In the table that follows, 10 crystals that contain silver are listed together with their density of states near the Fermi level and mean nearest-neighbour distance, as calculated with rev-vdW-DF2 in VASP 6.6.1. Unlike the other quantities, the mean atomic mass follows from the formula and is not a calculated result.

```
crystal            DOS within 0.2 eV of the Fermi level (states/eV per atom)  mean atomic mass (u)  mean nearest-neighbour distance (Å)
MgAgAuSn (F-43m)                                                        0.33                   112                                 2.94
Sc2GaAg (P4/mmm)                                                        0.99                    67                                 2.92
InAg2Au (P4/mmm)                                                        0.30                   132                                 2.92
CuAgSn2 (P4mm)                                                          0.44                   102                                 2.82
In2CuAg (P4mm)                                                          0.37                   100                                 2.81
ZnGaAgPt (F-43m)                                                        0.35                   110                                 2.73
CuAg2Ru (P3m1)                                                          0.83                    95                                 2.67
AlCuAg2 (P3m1)                                                          0.28                    77                                 2.65
Al4Ni3Ag (P4/mmm)                                                       0.33                    49                                 2.51
AgPNCl (R3m)                                                            0.35                    47                                 2.29
```

Within this set of crystals, the density of states near the Fermi level shows no evident dependence on the mean atomic mass.